### Formation energy and band gap for a set of crystals that contain phosphorus

For 15 crystals that contain phosphorus, we calculated the formation energy and band gap with revTPSS in VASP 6.6.1, and the results are collected in the table below.

\begin{tabular}{lrrr}
\hline
crystal & structure & formation energy (eV/atom) & band gap (eV) \\
\hline
Zn2PBr & P-6m2 & -0.03 & 0.0 \\
Al5As4P & R3m & -0.48 & 1.4 \\
K4ZnP2 & R-3m & -0.39 & 1.2 \\
Ti4P2IBr & P-6m2 & -0.80 & 0.0 \\
Ga6In2SbAsP6 & P1 & -0.25 & 0.7 \\
Ca2PBr & P-6m2 & -1.43 & 1.5 \\
Na3PS4 & P-42\_1c & -0.94 & 2.5 \\
Al4SbAsP2 & Pm & -0.37 & 0.6 \\
InP & NiAs type & 0.04 & 0.0 \\
In2SbP & P3m1 & -0.04 & 0.0 \\
Ga2SbP & P3m1 & -0.15 & 0.0 \\
In5Sb4P & R3m & -0.03 & 0.0 \\
Al3AsP2 & P3m1 & -0.54 & 1.3 \\
Ca2MgP2O8 & R-3m & -2.73 & 5.0 \\
B2PN & P3m1 & -0.22 & 0.2 \\
\hline
\end{tabular}

With few exceptions, the band gap is smaller where the formation energy is higher. For Ga6In2SbAsP6 and Ti4P2IBr, the trend does not hold: the formation energy is −0.25 eV/atom for Ga6In2SbAsP6 and −0.80 eV/atom for Ti4P2IBr, whereas the band gap is 0.7 eV and 0.0 eV, respectively, so the band gap of Ga6In2SbAsP6 is larger. Averaged over the 4 crystals that contain indium, the formation energy is −0.07 eV/atom. The remaining ones average −0.73 eV/atom.